### Calculated Fermi velocities for crystals of the Cu3Au type

The table lists Fermi velocities for 11 crystals of the Cu3Au type, calculated with LDA (VWN) in FLEUR MaX-R8.1. The crystal structures were relaxed beforehand with r2SCAN. Unlike the other columns, the mean atomic mass comes from the formula alone.

```
crystal	mean Fermi velocity (×10⁵ m/s)	mean atomic mass (u)
TaPt3	2.52	191.55
Pt3Sn	3.08	175.99
TaRu3	4.80	121.04
TaRh3	5.28	122.42
TaIr3	5.97	189.40
Al3Rh	6.49	45.96
YTl3	6.76	175.51
YAl3	7.58	42.46
Mg3Sn	9.56	47.91
LiAl3	11.57	21.97
InAg3	12.37	109.61
```

- The Fermi velocity ranges from 2.52 ×10⁵ m/s for TaPt3 to 12.37 ×10⁵ m/s for InAg3.
- In most cases, the mean atomic mass decreases as the Fermi velocity increases.
- The trend does not hold for InAg3 and YAl3. With 12.37 ×10⁵ m/s against 7.58 ×10⁵ m/s, the Fermi velocity of InAg3 is higher, while its mean atomic mass, 109.61 u against 42.46 u, is higher.
- Separating the 4 crystals that contain tantalum gives a mean Fermi velocity of 4.64 ×10⁵ m/s for them and 8.20 ×10⁵ m/s for the rest.